We calculated the minimum optical phonon frequency, transverse speed of sound, maximum zone-centre phonon frequency without LO shift and bulk modulus of 15 crystals that contain oxygen with SevenNet-l3i5 in SevenNet, and the table collects the results.

```
crystal            structure  min. optical phonon at Γ (cm⁻¹)  transverse speed of sound (km/s)  max. phonon at Γ, no LO shift (cm⁻¹)  bulk modulus (GPa)
ScInSi2O7                 C2                              121                               4.0                               1101.63               152.7
ZnSiO3                    Cm                               63                               2.7                                945.45                67.7
CsLiWO4                F-43m                              −77                               1.7                                923.47                31.2
Lu3TaO7                 Cmmm                             −191                               3.1                                784.96               167.0
ZrHfPb2O6                R3m                              −71                               2.5                                768.92               118.9
BaSr2Ti3O9             P-3m1                             −164                               4.3                                764.49               164.3
YAl2GaO6                  R3                              168                               4.0                                686.60               172.4
Ba2ZrTiO6             P4/mmm                             −303                               4.0                                668.48               155.1
Cd2Ru2O7               Fd-3m                               55                               3.1                                638.92               173.2
Sc2GaInO6              P-3m1                               60                               2.9                                599.39               153.1
Zn2GePbO6                 R3                               96                               2.9                                591.04               159.8
Mg2Zn3O5                 R3m                               61                               3.1                                581.38               125.4
ZnCdCu2O4                 Pm                               46                               1.6                                524.05               104.0
BaTiO3      cubic perovskite                             −236                               4.1                                454.91               161.9
Bi4PIO4                 C2/m                               25                               1.7                                446.40                46.9
```

- A higher bulk modulus tends to go with a higher transverse speed of sound in this table.
- For Cd2Ru2O7 and BaTiO3, the bulk modulus is 173.2 GPa and 161.9 GPa, and the transverse speed of sound is 3.1 km/s and 4.1 km/s. Here the crystal with the higher bulk modulus has the lower transverse speed of sound, against the tendency.
- ScInSi2O7 and Sc2GaInO6 have nearly the same bulk modulus, 152.7 GPa and 153.1 GPa, but clearly different transverse speeds of sound, 4.0 km/s and 2.9 km/s.
- The bulk modulus ranges from 31.2 GPa for CsLiWO4 to 173.2 GPa for Cd2Ru2O7.

When a phonon frequency is listed as negative, the frequency is in fact imaginary. This indicates that the structure, in this form, is not stable. Whether every crystal listed here can actually be made is not settled by these calculations, and some are purely hypothetical.